## Effective hole mass, volume per atom and density for a set of crystals that contain oxygen

We calculated effective hole mass, volume per atom and density for 9 crystals that contain oxygen. The method was SCAN, and the program was VASP.

| crystal | structure | hole mass (mₑ) | volume per atom (Å³) | density (g/cm³) |
|---|---|---|---|---|
| RbZn2BBr2O3 | R32 | 2.122 | 23.220 | 3.455 |
| Nb2Pb4O9 | P-3m1 | 1.501 | 15.834 | 8.101 |
| TaPb2BiO6 | C2/m | 0.470 | 14.855 | 10.064 |
| Na2TeO3 | P-3 | 2.733 | 14.792 | 4.146 |
| Nb2MoO8 | Cmm2 | 2.393 | 14.152 | 4.371 |
| Na6SbAsO8 | P23 | 4.142 | 14.101 | 3.405 |
| YNbO4 | P-4m2 | 1.399 | 11.410 | 5.962 |
| HfSn3O8 | P-42m | 1.306 | 11.160 | 8.216 |
| TiO2 | Pbcn | 1.535 | 10.213 | 4.328 |

Crystals with a larger effective hole mass mostly have a lower density. The tendency does not hold for Nb2Pb4O9 and YNbO4. Nb2Pb4O9 has a larger effective hole mass (1.501 mₑ vs. 1.399 mₑ). Its density is nonetheless higher (8.101 g/cm³ vs. 5.962 g/cm³). The largest effective hole mass belongs to Na6SbAsO8. The smallest belongs to TaPb2BiO6.